Below are 16 crystals that contain lanthanum. Their elastic constant C13 and elastic constant C44 were calculated using SevenNet-0 as implemented in SevenNet 0.13.0.

```
crystal,structure,C13 (GPa),C44 (GPa)
LaTaSi2O8,I-4m2,124.9,44.01
La6ZnInC2,P4/mmm,31.4,10.10
LaScAl2O6,P-3m1,145.3,113.67
La2Co3AuSi4,P-4m2,101.6,45.31
CsLaGe2O6,P4/mmm,98.9,107.50
LaGdP2O8,I-4m2,86.0,45.71
LaAl3Hg,I4mm,66.0,9.53
LaAgO2,R-3m,58.6,10.30
La3AlO6,R-3,93.7,33.07
BaLaCu2O6,P4/mmm,104.4,58.57
La2PN,P4/nmm,50.0,1.70
La2TiBiO6,R3,45.4,28.02
LaScIn2O6,R3,88.1,48.54
Li3LaSeC,P3m1,19.9,31.35
LaYO3,P3m1,79.7,54.48
LiLaSb2,P4/nmm,33.2,17.98
```

The elastic constant C44 ranges from 1.70 GPa for La2PN to 113.67 GPa for LaScAl2O6. In most cases a crystal with a higher elastic constant C13 also has a higher elastic constant C44.

Compare LaAl3Hg and Li3LaSeC: 66.0 GPa against 19.9 GPa for the elastic constant C13, but 9.53 GPa against 31.35 GPa for the elastic constant C44, so the elastic constant C44 of LaAl3Hg is lower despite its higher elastic constant C13. A second case of this kind involves LaTaSi2O8 and LaYO3: with an elastic constant C13 of 124.9 GPa against 79.7 GPa, LaTaSi2O8 has the higher elastic constant C13 of the two, but an elastic constant C44 of 44.01 GPa, which is lower than the 54.48 GPa found for LaYO3. Averaged over the 10 crystals that contain oxygen, the elastic constant C44 is 54.39 GPa. For the others it is 19.33 GPa.